This table collects 9 crystals of space group Cmcm. Their band gaps were calculated with VASP 6.6.1 at the HSE06 level. The geometries going into these calculations come from a prior relaxation with r2SCAN. Keep in mind that the mean atomic mass comes from the chemical formula, not from the calculations.

| crystal | mean atomic mass (u) | band gap (eV) |
|---|---|---|
| In | 114.8 | 0.000 |
| VGaO4 | 30.8 | 4.711 |
| CaTi2O5 | 27.0 | 4.626 |
| Ag2S | 82.6 | 2.263 |
| VInO4 | 38.3 | 4.663 |
| Al3Sb2As | 66.6 | 0.000 |
| VAlO4 | 23.7 | 4.698 |
| CuAgS | 67.8 | 1.099 |
| MgSO4 | 20.1 | 7.875 |

There is no consistent trend in the band gap through VAlO4 4.698 eV, VGaO4 4.711 eV, VInO4 4.663 eV, even though only one element changes, down a single group. Looking at mean atomic mass and band gap side by side, most crystals with a higher mean atomic mass show a smaller band gap. An example that goes the other way: the mean atomic mass of Ag2S (82.6 u) is higher than that of Al3Sb2As (66.6 u), and still Ag2S has a larger band gap, 2.263 eV compared with 0.000 eV. The mean band gap is 5.315 eV for the 5 crystals that contain oxygen and 0.841 eV for all the others.